Ionisation energy, band gap and electron affinity: values for films with (110) faces

For each of 11 films with (110) faces, the table records the ionisation energy, band gap and electron affinity as calculated with HSE06@PBE in GPAW. The crystal structures had previously been relaxed with PBEsol.

```
crystal        crystal structure                   film  ionisation energy (eV)  band gap (eV)  electron affinity (eV)
BaO(110)               rock salt                 11.7 Å                     3.8           2.83                     1.0
AlAs(110)            zinc blende                 14.1 Å                     5.7           1.46                     4.3
GaN(110)             zinc blende                  7.9 Å                     6.6           2.76                     3.9
Si2N2O(110)                    –  9 Å, N at the surface                     7.7           5.16                     2.5
Cd2As2O7(110)               C2/m                  5.5 Å                     8.9           3.83                     5.0
GaAgSe2(110)               I-42d                  4.2 Å                     6.7           3.17                     3.5
C(110)                   diamond        5.0 Å, H-capped                     4.1           3.18                     0.9
Si(110)                  diamond        7.7 Å, H-capped                     5.1           1.86                     3.3
Rb4HCl3(110)              P4/mmm                 12.9 Å                     4.7           3.87                     0.8
NbN(110)                  I4_1md                  7.1 Å                     2.7           0.41                     2.3
SiGe(110)                   C2/c        9.9 Å, H-capped                     5.1           1.95                     3.2
```

On the whole, the ionisation energy is higher where the electron affinity is larger. Compared with Si2N2O(110), AlAs(110) has the larger electron affinity (4.3 eV against 2.5 eV) and yet the lower ionisation energy (5.7 eV against 7.7 eV). NbN(110) and Rb4HCl3(110) also depart from the tendency: NbN(110) has the larger electron affinity (2.3 eV against 0.8 eV), yet its ionisation energy of 2.7 eV is lower than the 4.7 eV of Rb4HCl3(110).